Minimum direct gap and lattice parameter c for crystals of space group C222, as calculated

For 7 crystals of space group C222, the table gives the minimum direct gap and lattice parameter c. These are calculated values, obtained with PBEsol in SIESTA.

\begin{tabular}{lrr}
\hline
crystal & minimum direct gap (eV) & c (Å) \\
\hline
Zr3HfO8 & 3.909 & 5.6540 \\
ZrHfSi2O8 & 3.555 & 5.2694 \\
Ge2CO6 & 3.008 & 5.5390 \\
Zr3TiO8 & 2.903 & 5.5826 \\
ZrTi3O8 & 2.215 & 5.4190 \\
ZrHfTi2O8 & 2.208 & 5.4920 \\
Zr2HfGeS8 & 0.323 & 7.0401 \\
\hline
\end{tabular}

Knowing the minimum direct gap of a crystal in this table tells us little about its lattice parameter c.